## Calculated density and lattice parameter a of crystals of space group Pa-3 that contain arsenic

Listed below are 8 crystals of space group Pa-3 that contain arsenic together with their density and lattice parameter a. These values were obtained from PBEsol calculations in GPAW. It should be kept in mind that the mean atomic mass follows from the composition and was not calculated.

| crystal | density (g/cm³) | mean atomic mass (u) | a (Å) |
|---|---|---|---|
| InAs | 6.195 | 94.87 | 7.41 |
| GaAs | 5.702 | 72.32 | 6.96 |
| NbAs2 | 6.472 | 80.92 | 6.29 |
| PdAs2 | 7.920 | 85.42 | 5.99 |
| PtAs2 | 10.679 | 114.97 | 5.99 |
| MoAs2 | 6.894 | 81.93 | 6.19 |
| CoAs2 | 7.565 | 69.59 | 5.68 |
| AlAs | 4.032 | 50.95 | 6.95 |

A tendency is apparent: where the lattice parameter a is larger, the density is usually lower. The tendency is not followed by InAs and AlAs. Here InAs has the larger lattice parameter a, 7.41 Å compared with 6.95 Å, while its density of 6.195 g/cm³ is higher than the value of 4.032 g/cm³ for AlAs. The lattice parameter a ranges from 5.68 Å for CoAs2 to 7.41 Å for InAs. Going down the group for the one changing element, the lattice parameter a increases consistently: AlAs 6.95 Å, GaAs 6.96 Å, InAs 7.41 Å.